**Maximum zone-centre phonon frequency without LO shift and shear modulus for a set of crystals that contain molybdenum**

We calculated the maximum zone-centre phonon frequency without LO shift and shear modulus of 10 crystals that contain molybdenum with MACE-MPA-0, using MACE 0.3.16, and collected the results in the table below.

\begin{tabular}{lrr}
\hline
crystal & max. phonon at Γ, no LO shift (cm⁻¹) & shear modulus (GPa) \\
\hline
AlCu2Mo (P4/mmm) & 275.8 & 56.6 \\
TiRuMo2N4 (P3m1) & 573.5 & 148.0 \\
TiNi2MoSi4 (P2/m) & 397.3 & 58.4 \\
Al10CoMo (R-3) & 331.5 & 50.0 \\
TaCuWMo3 (R3m) & 293.8 & 78.9 \\
HfMo5N6 (P-31m) & 622.8 & 170.4 \\
Ti2MoN3 (Immm) & 487.7 & 112.4 \\
ZrTiMo2N4 (P3m1) & 593.1 & 151.1 \\
Ti2Mo5 (C2/m) & 272.6 & 79.5 \\
TiCu2Mo (Pmn2\_1) & 226.9 & 32.8 \\
\hline
\end{tabular}

Looking at the shear modulus, HfMo5N6 comes out on top with 170.4 GPa, and TiCu2Mo comes last with 32.8 GPa. As a rule of thumb for this table, the higher the maximum zone-centre phonon frequency without LO shift, the higher the shear modulus, although the trend is not strict.

For Al10CoMo against Ti2Mo5 it works the other way: the higher maximum zone-centre phonon frequency without LO shift belongs to Al10CoMo (331.5 cm⁻¹ against 272.6 cm⁻¹), but the shear modulus of Al10CoMo is lower (50.0 GPa against 79.5 GPa). The 4 crystals that contain nitrogen have a mean shear modulus of 145.5 GPa, compared with 59.4 GPa for the others.